### Densities of states near the Fermi level across crystals that contain titanium

For 9 crystals that contain titanium we calculated the densities of states near the Fermi level with MS1 in VASP, and the table collects those values. One thing to keep in mind: the structures were relaxed beforehand with a different method, r2SCAN. The mean atomic mass isn't something we calculated. It follows directly from the formula.

| crystal | mean atomic mass (u) | DOS within 0.2 eV of the Fermi level (states/eV per atom) |
|---|---|---|
| HfTiIr6 (Fm-3m) | 172.5 | 0.72 |
| Ti3WSi2Ge2 (Pmmm) | 66.1 | 0.48 |
| Ti3TaSi2Ge2 (Pmmm) | 65.7 | 0.53 |
| TiCoGe (P-62m) | 59.8 | 0.46 |
| TiCu (P4/nmm) | 55.7 | 0.59 |
| TiNiSiGe (Pmn2_1) | 51.8 | 0.28 |
| Ti2WSiC4 (P3m1) | 44.5 | 0.32 |
| Ti2TaSiC4 (P3m1) | 44.1 | 0.33 |
| Ti2VSiC4 (P3m1) | 27.9 | 0.34 |

Among these crystals, HfTiIr6 has the highest density of states near the Fermi level, 0.72 states/eV per atom, while TiNiSiGe has the lowest, 0.28 states/eV per atom. So mean atomic mass and density of states near the Fermi level tend to rise together, and a higher mean atomic mass generally means a higher density of states near the Fermi level.

Against the trend, TiNiSiGe has a higher mean atomic mass than Ti2VSiC4, 51.8 u against 27.9 u, and a density of states near the Fermi level that is lower, 0.28 states/eV per atom against 0.34 states/eV per atom. Take the 6 crystals that contain silicon. Their mean density of states near the Fermi level is 0.38 states/eV per atom. For the remaining crystals it's 0.59 states/eV per atom.